The data set covers 7 crystals of space group I4/mmm. Their minimum optical phonon frequency, maximum zone-centre phonon frequency without LO shift and formation energy are computed values, from MACE-MPA-0 calculations run in MACE 0.3.16.

```
crystal   min. optical phonon at Γ (cm⁻¹)  max. phonon at Γ, no LO shift (cm⁻¹)  formation energy (eV/atom)
MgSc2O4                              -190                                861.26                       -2.99
VCo3                                  158                                226.29                       -0.13
Na5In3O4                              -78                                411.47                       -1.03
NbGa3                                  86                                230.38                       -0.31
Ca4Bi2O                                59                                274.76                       -1.55
Al3Ni                                 132                                356.39                       -0.22
Ti2N2O                                198                                698.49                       -2.06
```

The values of formation energy span from -2.99 eV/atom (MgSc2O4) up to -0.13 eV/atom (VCo3). On the whole, maximum zone-centre phonon frequency without LO shift and formation energy move in opposite directions: where the maximum zone-centre phonon frequency without LO shift is higher, the formation energy tends to be lower. Na5In3O4 and Ca4Bi2O go against this tendency. The maximum zone-centre phonon frequency without LO shift of Na5In3O4 is higher (411.47 cm⁻¹ compared with 274.76 cm⁻¹), but its formation energy, at -1.03 eV/atom, is higher than the -1.55 eV/atom of Ca4Bi2O. In the phonon frequency table, a negative entry stands for an imaginary frequency. Such a frequency means that the structure is unstable in the form given.